Consider 9 single layers. For each of them, mean nearest-neighbour distance, in-plane Young's modulus and band gap were calculated with r2SCAN+rVV10, using VASP 6.6.1, and the results are collected in the table.

<table>
<tr><th>crystal</th><th>mean nearest-neighbour distance (Å)</th><th>in-plane Young's modulus (N/m)</th><th>band gap (eV)</th></tr>
<tr><td>CdI2</td><td>3.001</td><td>26.53</td><td>2.89</td></tr>
<tr><td>NbTe2</td><td>2.812</td><td>64.39</td><td>0.00</td></tr>
<tr><td>TaTe2</td><td>2.801</td><td>71.60</td><td>0.00</td></tr>
<tr><td>CdBr2</td><td>2.788</td><td>28.04</td><td>3.94</td></tr>
<tr><td>MoTe2</td><td>2.723</td><td>84.89</td><td>1.17</td></tr>
<tr><td>MoSe2</td><td>2.530</td><td>113.19</td><td>1.57</td></tr>
<tr><td>NbS2</td><td>2.475</td><td>92.46</td><td>0.00</td></tr>
<tr><td>MoSeS</td><td>2.448</td><td>122.61</td><td>1.66</td></tr>
<tr><td>ReSeS</td><td>2.436</td><td>76.73</td><td>0.00</td></tr>
</table>

Of all entries, MoSeS shows the highest in-plane Young's modulus (122.61 N/m), while CdI2 shows the lowest (26.53 N/m). Next, set in-plane Young's modulus against mean nearest-neighbour distance. On the whole, the crystals with a higher in-plane Young's modulus are those with a smaller mean nearest-neighbour distance.

Compare MoSe2 with ReSeS. With 113.19 N/m against 76.73 N/m, MoSe2 has the higher in-plane Young's modulus, and still its mean nearest-neighbour distance is larger: 2.530 Å against 2.436 Å. If only the 3 crystals that contain molybdenum are taken, the mean in-plane Young's modulus is 106.90 N/m. Without them it is 59.96 N/m.